## Computed change in volume per atom and distance to the site's neighbours for point defects in crystals that contain zirconium

Each row of the table belongs to one of 20 point defects in crystals that contain zirconium and gives change in volume per atom and distance to the site's neighbours, calculated with SevenNet-0 in SevenNet 0.13.0.

| crystal | crystal structure | defect | change in volume (%) | mean distance to neighbours (Å) |
|---|---|---|---|---|
| ZrTiN2 | R-3m | 25% V | -1.01 | 2.156 |
| ZrZn4As2P2 | P4/mmm | 12.5% Te | 1.18 | 3.044 |
| ZrSnTe | P4/nmm | Pb-doped, cell of 24 atoms | 3.39 | 3.266 |
| ZrWMo2Si4 | Pmm2 | Sc-doped, cell of 32 atoms | 1.27 | 2.685 |
| ZrSiGeSnO8 | Pm | 12.5% N | 2.68 | 2.020 |
| Zr3Ag | P4/mmm | 8.33% Sc, −1% biaxial strain in the (001) plane | 0.61 | 3.133 |
| ZrTiO4 | Pmc2_1 | 12.5% P | -7.59 | 2.545 |
| Zr3N4 | Fd-3m | 16.7% Al | -4.02 | 1.987 |
| Sr2ZrRuO6 | I4/m | 8.33% F | 1.22 | 2.224 |
| ZrHf3O8 | Amm2 | F-doped, cell of 24 atoms | 0.26 | 2.129 |
| Ba2SrZr2SnO9 | Cmmm | Cl-doped, cell of 30 atoms | 4.55 | 2.491 |
| ZrHf4C5 | R-3m | 8.33% W | -1.27 | 2.257 |
| ZrHfTi2Si4 | Pm | 12.5% In | 3.62 | 2.796 |
| Zr5CuPb3 | P6_3/mcm | Au-doped, cell of 36 atoms | 0.91 | 2.852 |
| ZrHfGe2O8 | I-4 | F-doped, cell of 24 atoms | 2.10 | 2.109 |
| ZrB2 | P6/mmm | C-doped, cell of 24 atoms | -1.07 | 1.771 |
| ZrN | rock salt | 6.25% C | 0.47 | 2.298 |
| Zr3HfO8 | Amm2 | La-doped, cell of 24 atoms | 4.92 | 2.421 |
| Zr2HfMoB8 | Pmmm | 12.5% Ta | -0.90 | 2.512 |
| ZrV2 | I4_1/amd | 12.5% Ta, +2.4% biaxial strain in the (001) plane | -1.07 | 3.035 |

Looking at the change in volume per atom alone, the range runs from -7.59 % for ZrTiO4 with 12.5% P to 4.92 % for La-doped Zr3HfO8. Comparing the change in volume per atom with the distance to the site's neighbours row by row gives no clear pattern. For the 3 crystals that contain tin, the mean change in volume per atom comes to 3.54 %. The other crystals give a mean of -0.02 %.